### Computed band gaps of crystals of four elements

The table below lists the band gaps of 10 crystals of four elements, calculated with rev-vdW-DF2 in Quantum ESPRESSO 7.5. All structures were first relaxed with PBE+D3(BJ), and the properties were then calculated on those geometries. Mean atomic masses are listed for reference. They follow from the formulas rather than from the calculations.

\begin{tabular}{lrrr}
\hline
crystal & structure & band gap (eV) & mean atomic mass (u) \\
\hline
ScBi2SbTe6 & R3m & 0.5 & 135.0 \\
W3MoTe2Se6 & Pmm2 & 0.7 & 114.7 \\
Re2Mo2Se7S & P3m1 & 0.0 & 95.8 \\
In6TeSe2S3 & Cm & 0.3 & 89.2 \\
ZrHfBr3Cl3 & P31m & 0.0 & 77.0 \\
Nb2TeSeS2 & R3m & 0.0 & 76.1 \\
HfTiSe2S2 & Pm & 0.0 & 74.7 \\
ScVAs2Br2 & Pm & 0.6 & 67.6 \\
Ga7InSe4S4 & Cm & 0.9 & 65.4 \\
ZrNbMo4S12 & Cm & 0.0 & 52.9 \\
\hline
\end{tabular}

Across these crystals, knowing the mean atomic mass says little about the band gap.